Calculations with r2SCAN in VASP provided the minimum direct gaps for the 7 crystals that contain hydrogen in the following table. All calculations use structures relaxed beforehand with PBEsol. No calculation is needed for the mean atomic mass, which is determined by the formula.

| crystal | mean atomic mass (u) | minimum direct gap (eV) |
|---|---|---|
| YbH2 (Pnma) | 58.36 | 4.5 |
| KHS (P2_1/m) | 24.06 | 4.0 |
| RbH (rock salt) | 43.24 | 3.3 |
| Ca2OsH6 (Fm-3m) | 30.71 | 3.1 |
| AgHF2 (R-3m) | 36.72 | 1.9 |
| NbBiH2O6 (R-3) | 39.99 | 1.6 |
| AgH2N (I-4) | 30.97 | 0.3 |

Of all entries, YbH2 has the largest minimum direct gap (4.5 eV) and AgH2N the smallest (0.3 eV). Between minimum direct gap and mean atomic mass, the table shows no evident trend.